For 16 crystals of three elements, the degree of spin polarisation near the Fermi level and maximum atomic spin moment were obtained from PBE calculations carried out in VASP, and the results are compiled below. The crystal structures were not relaxed in these calculations but taken from a prior relaxation with PBEsol. Mean atomic masses were obtained from the formulae rather than from the calculations.

```json
[
  {"crystal": "ZrRuN", "structure": "P4/nmm", "degree of spin polarisation (%)": 4, "max. spin moment of an atom (μB)": 0.46, "mean atomic mass (u)": 68.77},
  {"crystal": "CrReTe6", "structure": "P4/m", "degree of spin polarisation (%)": 14, "max. spin moment of an atom (μB)": 1.89, "mean atomic mass (u)": 125.48},
  {"crystal": "CoRuSi2", "structure": "P2_1", "degree of spin polarisation (%)": 16, "max. spin moment of an atom (μB)": 0.69, "mean atomic mass (u)": 54.04},
  {"crystal": "Mn3ZnN", "structure": "Pm-3m", "degree of spin polarisation (%)": 18, "max. spin moment of an atom (μB)": 1.31, "mean atomic mass (u)": 48.84},
  {"crystal": "Zn2CrGe2", "structure": "Imm2", "degree of spin polarisation (%)": 27, "max. spin moment of an atom (μB)": 1.98, "mean atomic mass (u)": 65.60},
  {"crystal": "Hf2Cr3N5", "structure": "I4/mmm", "degree of spin polarisation (%)": 33, "max. spin moment of an atom (μB)": 2.55, "mean atomic mass (u)": 58.30},
  {"crystal": "Al2Co5Cu", "structure": "P3m1", "degree of spin polarisation (%)": 45, "max. spin moment of an atom (μB)": 1.63, "mean atomic mass (u)": 51.52},
  {"crystal": "Fe3CoPt2", "structure": "P3m1", "degree of spin polarisation (%)": 50, "max. spin moment of an atom (μB)": 2.75, "mean atomic mass (u)": 102.77},
  {"crystal": "CrNiSe2", "structure": "P-3m1", "degree of spin polarisation (%)": 53, "max. spin moment of an atom (μB)": 2.76, "mean atomic mass (u)": 67.16},
  {"crystal": "Mn3CuO4", "structure": "R-3m", "degree of spin polarisation (%)": 54, "max. spin moment of an atom (μB)": 4.08, "mean atomic mass (u)": 36.54},
  {"crystal": "Hf2TiS6", "structure": "Immm", "degree of spin polarisation (%)": 55, "max. spin moment of an atom (μB)": 0.30, "mean atomic mass (u)": 66.36},
  {"crystal": "Fe2Ni5Pt", "structure": "P4/mmm", "degree of spin polarisation (%)": 62, "max. spin moment of an atom (μB)": 2.92, "mean atomic mass (u)": 75.03},
  {"crystal": "MnGa2Hg2", "structure": "Fmmm", "degree of spin polarisation (%)": 64, "max. spin moment of an atom (μB)": 1.52, "mean atomic mass (u)": 119.11},
  {"crystal": "Co5Ni2Cu", "structure": "P3m1", "degree of spin polarisation (%)": 67, "max. spin moment of an atom (μB)": 1.70, "mean atomic mass (u)": 59.45},
  {"crystal": "Co2Ni2Cu", "structure": "R-3m", "degree of spin polarisation (%)": 71, "max. spin moment of an atom (μB)": 1.59, "mean atomic mass (u)": 59.76},
  {"crystal": "CoNi6Pt", "structure": "P4/mmm", "degree of spin polarisation (%)": 72, "max. spin moment of an atom (μB)": 1.78, "mean atomic mass (u)": 75.77}
]
```

A clear connection between degree of spin polarisation near the Fermi level and maximum atomic spin moment cannot be established from these data.